Bulk modulus, effective hole mass and Young's modulus for a set of crystals of space group C2 that contain arsenic

For each of 9 crystals of space group C2 that contain arsenic, bulk modulus, effective hole mass and Young's modulus are given. These were obtained with PBEsol, run in VASP.

```
crystal	bulk modulus (GPa)	hole mass (mₑ)	Young's modulus (GPa)
Cd2Si2SbAs3	62.5	0.1	76
Cd2Ge2AsP3	70.1	0.1	90
MgZnSi2Sb2As2	58.0	0.1	72
Mg2Ge2SbAs2P	55.6	0.1	62
ZnBeGe2As2P2	79.0	0.2	127
Al6Sb2As3P	66.9	0.2	91
Al8Sb4As3P	63.8	0.2	87
AlAgAs2P2	58.5	0.6	72
PdPtAs4	96.6	0.7	123
```

ZnBeGe2As2P2 has the highest Young's modulus in the table, at 127 GPa. Mg2Ge2SbAs2P has the lowest, at 62 GPa. A higher Young's modulus mostly goes with a higher bulk modulus here. The trend is not followed by ZnBeGe2As2P2 and PdPtAs4. The Young's modulus of ZnBeGe2As2P2 is higher (127 GPa, against 123 GPa for PdPtAs4), while the bulk modulus of ZnBeGe2As2P2, at 79.0 GPa, is lower than the 96.6 GPa of PdPtAs4. The 5 crystals that contain antimony have a mean Young's modulus of 78 GPa, the others a mean of 103 GPa.